Computed maximum gap near the Fermi level, distance to the site's neighbours and change in volume per atom for germanium-doped crystals that contain sulfur

For 12 germanium-doped crystals that contain sulfur, the table gives the maximum gap near the Fermi level, distance to the site's neighbours and change in volume per atom as obtained from r2SCAN+rVV10 calculations carried out with the unnamed plane-wave code.

```
crystal    crystal structure                      defect  max. gap near the Fermi level (eV)  mean distance to neighbours (Å)  change in volume (%)
InS                     Pnnm  Ge-doped, cell of 32 atoms                                1.27                           2.4941                  4.80
In2S3                   R-3c  Ge-doped, cell of 30 atoms                                0.52                           2.7223                  3.32
ZnS                   P6_3mc  Ge-doped, cell of 36 atoms                                1.64                           2.5672                  1.98
CuCSN                    R3m  Ge-doped, cell of 52 atoms                                1.53                           1.6731                  1.13
BeS              zinc blende  Ge-doped, cell of 54 atoms                                1.30                           2.2656                  0.95
CdAg2SiS4             Pmn2_1  Ge-doped, cell of 32 atoms                                1.39                           2.2224                  0.82
GaCdSbS                  R3m  Ge-doped, cell of 28 atoms                                0.47                           2.5793                  0.82
GaS                 P6_3/mmc  Ge-doped, cell of 32 atoms                                1.00                           2.4227                  0.49
ZrS2               CdI2 type  Ge-doped, cell of 27 atoms                                0.47                           2.8224                 -0.32
WS2                 P6_3/mmc  Ge-doped, cell of 24 atoms                                0.66                           2.6207                 -0.40
Al4TeSeS2               P3m1  Ge-doped, cell of 32 atoms                                0.81                           2.5979                 -1.14
ZnAg2SnS4              I-42m  Ge-doped, cell of 32 atoms                                0.74                           2.2460                 -1.68
```

If the crystals are compared in pairs, the one with the larger maximum gap near the Fermi level mostly has the smaller distance to the site's neighbours. Ge-doped ZnS and Ge-doped ZnAg2SnS4 show that the rule can fail. The maximum gap near the Fermi level is larger for Ge-doped ZnS (1.64 eV) than for Ge-doped ZnAg2SnS4 (0.74 eV), whereas the distance to the site's neighbours is larger for Ge-doped ZnS (2.5672 Å) than for Ge-doped ZnAg2SnS4 (2.2460 Å).